Films with (010) faces that contain tungsten: work function and density of states near the Fermi level

Below are 11 films with (010) faces that contain tungsten. For each one, the table shows the work function and density of states near the Fermi level that come out of our PBE calculations in Quantum ESPRESSO 7.5. Before these calculations, we relax the crystal structures with a different method, PBEsol.

```json
[
  {"crystal": "RuWO4(010)", "crystal structure": "–", "film": "14 Å, O at the surface", "work function (eV)": 5.197, "DOS within 0.2 eV of the Fermi level (states/eV per atom)": 0.413},
  {"crystal": "NiPtW(010)", "crystal structure": "Imm2", "film": "9.4 Å", "work function (eV)": 4.931, "DOS within 0.2 eV of the Fermi level (states/eV per atom)": 0.920},
  {"crystal": "WP2(010)", "crystal structure": "Cmc2_1", "film": "11.1 Å", "work function (eV)": 4.909, "DOS within 0.2 eV of the Fermi level (states/eV per atom)": 0.370},
  {"crystal": "TaW2Mo(010)", "crystal structure": "–", "film": "9 Å, Ta at the surface", "work function (eV)": 4.758, "DOS within 0.2 eV of the Fermi level (states/eV per atom)": 0.699},
  {"crystal": "RuW2Mo(010)", "crystal structure": "–", "film": "9 Å, Ru at the surface", "work function (eV)": 4.741, "DOS within 0.2 eV of the Fermi level (states/eV per atom)": 1.148},
  {"crystal": "Ru2W2SeO7(010)", "crystal structure": "–", "film": "14 Å, Se at the surface", "work function (eV)": 4.674, "DOS within 0.2 eV of the Fermi level (states/eV per atom)": 0.444},
  {"crystal": "NbW2Mo(010)", "crystal structure": "–", "film": "9 Å, Nb at the surface", "work function (eV)": 4.625, "DOS within 0.2 eV of the Fermi level (states/eV per atom)": 0.705},
  {"crystal": "WMo(010)", "crystal structure": "Cmmm", "film": "11.1 Å", "work function (eV)": 4.619, "DOS within 0.2 eV of the Fermi level (states/eV per atom)": 0.746},
  {"crystal": "TaNbW2Mo2(010)", "crystal structure": "Amm2", "film": "9.0 Å", "work function (eV)": 4.597, "DOS within 0.2 eV of the Fermi level (states/eV per atom)": 0.781},
  {"crystal": "NbW(010)", "crystal structure": "Cmmm", "film": "13.5 Å", "work function (eV)": 4.579, "DOS within 0.2 eV of the Fermi level (states/eV per atom)": 0.776},
  {"crystal": "NbWSi4(010)", "crystal structure": "P2_1/m", "film": "9.1 Å", "work function (eV)": 4.081, "DOS within 0.2 eV of the Fermi level (states/eV per atom)": 0.560}
]
```

Sorting by work function doesn't sort the crystals by density of states near the Fermi level in any clear way. If we split the table, the 5 crystals that contain molybdenum average 0.816 states/eV per atom in density of states near the Fermi level, while the rest average 0.581 states/eV per atom.